Data for films that contain tellurium: electron affinity and minimum direct gap

Below are 8 films that contain tellurium with their electron affinity and minimum direct gap. All values are calculated, with PBEsol+D3 in GPAW. The structures used here were relaxed beforehand with r2SCAN.

<table>
<tr><th>crystal</th><th>crystal structure</th><th>film</th><th>electron affinity (eV)</th><th>minimum direct gap (eV)</th></tr>
<tr><td>Mg5Te3Se2(100)</td><td>C2/m</td><td>4.6 Å</td><td>3.954</td><td>1.652</td></tr>
<tr><td>BeCd4Te3Se2(010)</td><td>Cm</td><td>8.7 Å</td><td>3.933</td><td>1.616</td></tr>
<tr><td>MgTe(10-10)</td><td>wurtzite</td><td>11.9 Å</td><td>3.401</td><td>2.424</td></tr>
<tr><td>ZnHgTeS(11-20)</td><td>P3m1</td><td>8.6 Å</td><td>4.369</td><td>1.209</td></tr>
<tr><td>HgZnTe2(11-20)</td><td>R3m</td><td>11.1 Å</td><td>4.181</td><td>0.893</td></tr>
<tr><td>ZnHgTeSe(11-20)</td><td>R3m</td><td>6.4 Å</td><td>4.076</td><td>1.208</td></tr>
<tr><td>Cs2TeCl6(111)</td><td>Fm-3m</td><td>18.1 Å</td><td>3.424</td><td>2.741</td></tr>
<tr><td>MgCd2Te2Se(11-20)</td><td>P3m1</td><td>6.7 Å</td><td>3.695</td><td>1.820</td></tr>
</table>

The minimum direct gap and the electron affinity tend to move in opposite directions, with some exceptions. I note Mg5Te3Se2(100) and BeCd4Te3Se2(010) as one departure from the rule. The minimum direct gap of Mg5Te3Se2(100) (1.652 eV) is larger than that of BeCd4Te3Se2(010) (1.616 eV), and still its electron affinity, 3.954 eV, is larger than 3.933 eV. For the crystals that contain zinc, 3 in all, the electron affinity averages 4.209 eV, while the others average 3.681 eV.